# Computed Fermi velocity, lattice parameter a, density and formation energy across crystals with the Heusler structure

This page gives calculated Fermi velocity, lattice parameter a, density and formation energy for 7 crystals with the Heusler structure. The calculations were done in GPAW at the revPBE level.

```
crystal  mean Fermi velocity (×10⁵ m/s)  a (Å)  density (g/cm³)  formation energy (eV/atom)
AlFeCo2                             6.4  5.745            7.029                     -0.3539
MgFeCo2                             2.5  5.871            6.499                      0.0664
CdFeCo2                             2.7  6.009            8.761                      0.2393
InFeCo2                             4.7  6.019            8.788                      0.0626
TiTaCu2                             2.0  6.234            9.759                      0.0913
TiTaRu2                             3.3  6.285           11.531                     -0.5243
TiTaMo2                             4.7  6.426           10.534                     -0.1032
```

In terms of Fermi velocity, TiTaCu2 sits at the low end with 2.0 ×10⁵ m/s and AlFeCo2 at the high end with 6.4 ×10⁵ m/s. On the whole, the formation energy and the Fermi velocity move in opposite directions: a higher formation energy tends to come with a lower Fermi velocity. InFeCo2 and TiTaRu2 go the other way. Although the formation energy of InFeCo2 (0.0626 eV/atom) is higher than that of TiTaRu2 (-0.5243 eV/atom), the Fermi velocity of InFeCo2 (4.7 ×10⁵ m/s) is higher than that of TiTaRu2 (3.3 ×10⁵ m/s).

With revPBE, expect volumes a little above the measured ones and densities a little below.